Maximum zone-centre phonon frequency without LO shift, minimum optical phonon frequency, band gap and volume per atom of crystals that contain aluminium from calculation

The table below collects the calculated maximum zone-centre phonon frequency without LO shift, minimum optical phonon frequency, band gap and volume per atom of 7 crystals that contain aluminium, obtained with PBE+D3(BJ)-ATM in the unnamed code.

```json
[
  {"crystal": "AlN", "structure": "P6_3/mmc", "max. phonon at Γ, no LO shift (cm⁻¹)": 694.4, "min. optical phonon at Γ (cm⁻¹)": 246, "band gap (eV)": 3.425, "volume per atom (Å³)": 9.8},
  {"crystal": "AlN", "structure": "wurtzite", "max. phonon at Γ, no LO shift (cm⁻¹)": 720.0, "min. optical phonon at Γ (cm⁻¹)": 237, "band gap (eV)": 4.190, "volume per atom (Å³)": 10.4},
  {"crystal": "AlPO4", "structure": "I-4", "max. phonon at Γ, no LO shift (cm⁻¹)": 1065.8, "min. optical phonon at Γ (cm⁻¹)": 134, "band gap (eV)": 5.848, "volume per atom (Å³)": 15.1},
  {"crystal": "AlAu2", "structure": "I4/mmm", "max. phonon at Γ, no LO shift (cm⁻¹)": 199.8, "min. optical phonon at Γ (cm⁻¹)": 90, "band gap (eV)": 0.000, "volume per atom (Å³)": 16.3},
  {"crystal": "AlGaIn2O6", "structure": "P-6m2", "max. phonon at Γ, no LO shift (cm⁻¹)": 709.8, "min. optical phonon at Γ (cm⁻¹)": 86, "band gap (eV)": 1.753, "volume per atom (Å³)": 11.4},
  {"crystal": "AlGaIn2S6", "structure": "P-6m2", "max. phonon at Γ, no LO shift (cm⁻¹)": 440.0, "min. optical phonon at Γ (cm⁻¹)": -118, "band gap (eV)": 0.344, "volume per atom (Å³)": 20.8},
  {"crystal": "AlGaIn2Se6", "structure": "P-6m2", "max. phonon at Γ, no LO shift (cm⁻¹)": 349.9, "min. optical phonon at Γ (cm⁻¹)": -118, "band gap (eV)": 0.000, "volume per atom (Å³)": 24.6}
]
```

Down the series AlGaIn2O6 1.753 eV, AlGaIn2S6 0.344 eV, AlGaIn2Se6 0.000 eV, the band gap falls at each step. A larger band gap is, for the most part, accompanied by a higher maximum zone-centre phonon frequency without LO shift. For AlN (P6_3/mmc), the band gap of 3.425 eV exceeds the 1.753 eV of AlGaIn2O6, yet its maximum zone-centre phonon frequency without LO shift is lower, 694.4 cm⁻¹ against 709.8 cm⁻¹, contrary to the trend. Splitting the table, the 3 crystals that contain indium average 0.699 eV in band gap, and the rest 3.366 eV. Band gaps from PBE+D3(BJ)-ATM usually come out smaller than measured values. Where the table lists a negative phonon frequency, the frequency is in fact imaginary, which shows that the structure cannot be stable in this form.